### Calculated density, shear modulus and minimum optical phonon frequency of crystals that contain silicon

For 8 crystals that contain silicon, the density, shear modulus and minimum optical phonon frequency were calculated with MACE-MPA-0 using MACE 0.3.16. The results are collected in the following table. Unlike the other columns, the mean atomic mass is derived from the formula alone and was not calculated.

```
crystal     structure  density (g/cm³)  mean atomic mass (u)  shear modulus (GPa)  min. optical phonon at Γ (cm⁻¹)
SiGeO4           Cmmm             5.14                    27                  167                              192
SnSiO4       P2_12_12             5.84                    35                  118                              161
WMo2Si6          Immm             7.41                    60                  184                              131
TiTaNi2Si4       P2/m             7.00                    57                   70                              102
NiPdSi2          P2_1             7.24                    55                   40                               87
Cd4SiGeO8        P2/m             6.89                    48                   54                               79
Ta5SiC6          P31m            11.05                    84                   63                               74
Na2ZnSiO4      C222_1             3.17                    25                   26                               44
```

The highest shear modulus in the table belongs to WMo2Si6 (184 GPa), the lowest to Na2ZnSiO4 (26 GPa). Crystals with a higher minimum optical phonon frequency tend to have a higher shear modulus as well, although the relation is not strict. Not every pair follows the trend, however. NiPdSi2 has a higher minimum optical phonon frequency than Ta5SiC6, with 87 cm⁻¹ compared with 74 cm⁻¹, but its shear modulus of 40 GPa is lower than the 63 GPa of Ta5SiC6.